# Calculated mean nearest-neighbour distance, minimum optical phonon frequency and elastic constant C33 of crystals of space group P4/mmm that contain selenium

Calculations with PET-MAD-S 1.6 in UPET 0.3.1 supply the mean nearest-neighbour distance, minimum optical phonon frequency and elastic constant C33 of the 6 crystals of space group P4/mmm that contain selenium gathered in the following table.

```
crystal     mean nearest-neighbour distance (Å)  min. optical phonon at Γ (cm⁻¹)  C33 (GPa)
CdSnTeSe                                  2.991                           −66.80         90
HgSnTeSe                                  2.974                           −75.33         73
ZnSnTeSe                                  2.889                          −102.62         86
K2ZrWSe6                                  2.731                          −114.41        132
ZnSnSeS                                   2.762                          −120.76        105
CaGe3Se2S2                                2.813                          −157.23        161
```

Across the table, the elastic constant C33 is highest for CaGe3Se2S2 (161 GPa) and lowest for HgSnTeSe (73 GPa). In general, a higher elastic constant C33 goes with a lower minimum optical phonon frequency, though not in every case. Against this tendency, CdSnTeSe has a higher elastic constant C33 than HgSnTeSe (90 GPa against 73 GPa) but a higher minimum optical phonon frequency (−66.80 cm⁻¹ against −75.33 cm⁻¹).

A negative phonon frequency in the table should be read as an imaginary one. It follows that a structure showing such a frequency is not stable in its present form.